Listed below are 10 point defects in crystals that contain tellurium with their substitution energy and distance to the site's neighbours. All values were calculated with r2SCAN+rVV10 in VASP.

```
crystal     crystal structure                      defect  substitution energy (eV)  mean distance to neighbours (Å)
NbMoTeSe3                P3m1  Sc-doped, cell of 24 atoms                    −0.845                             2.75
WMoTe4                  P-6m2  Sc-doped, cell of 24 atoms                    −0.686                             2.84
WMoTe2Se2                P3m1   S-doped, cell of 36 atoms                    −0.422                             2.42
NbMoTe2Se2              P-6m2  Ta-doped, cell of 24 atoms                     0.119                             2.60
SnPbTe2                  Amm2  Ga-doped, cell of 24 atoms                     0.634                             3.05
Sc2Ge2Te5               P-3m1  Sb-doped, cell of 36 atoms                     0.637                             2.86
Mo4Te7Se                 P3m1  As-doped, cell of 36 atoms                     0.660                             2.52
AlAgSb2Te5               P3m1  Ge-doped, cell of 36 atoms                     0.682                             2.96
MoTe2                P6_3/mmc  Li-doped, cell of 24 atoms                     1.720                             2.83
WMoTeSe3                   Cm  Sb-doped, cell of 24 atoms                     2.067                             2.75
```

When the crystals are compared by distance to the site's neighbours and by substitution energy, no clear connection between the two is found. A clear difference in substitution energy (−0.686 eV against 1.720 eV) is found between Sc-doped WMoTe4 and Li-doped MoTe2, even though their distances to the site's neighbours (2.84 Å and 2.83 Å) are close. All defects are neutral, and the energies given are for atoms exchanged with the pure elements.